# Maximum gap near the Fermi level and maximum atomic spin moment in a set of point defects in crystals that contain germanium

For 7 point defects in crystals that contain germanium the calculated maximum gap near the Fermi level and maximum atomic spin moment are given below. The calculations used optB86b-vdW and were run in VASP. These calculations start from structures relaxed earlier with PBEsol.

| crystal | crystal structure | defect | max. gap near the Fermi level (eV) | max. spin moment of an atom (μB) |
|---|---|---|---|---|
| Al2Ga2GeO8 | Cm | Ga vacancy (4-fold site), cell of 25 atoms | 2.9 | 0.6 |
| Si3Ge3N8 | R3 | Ge vacancy, cell of 27 atoms | 2.4 | 0.5 |
| SiGe5N8 | I-4 | Ge vacancy (site 1 of 2), cell of 27 atoms | 1.4 | 0.5 |
| GeSnO4 | Cmmm | Ge vacancy, cell of 23 atoms | 1.5 | 0.5 |
| Mg4SiGeO8 | I-4 | Mg vacancy, cell of 27 atoms | 3.8 | 0.3 |
| Si3GeO8 | Immm | Bi-doped, cell of 48 atoms | 1.9 | 0.2 |
| Si5GeN8 | R-3m | Si vacancy (4-fold site), cell of 27 atoms | 2.2 | 0.0 |

The largest maximum atomic spin moment in the table belongs to the Ga vacancy in Al2Ga2GeO8 (0.6 μB), the smallest to the Si vacancy in Si5GeN8 (0.0 μB). Maximum gap near the Fermi level and maximum atomic spin moment do not appear to be connected in any clear way here.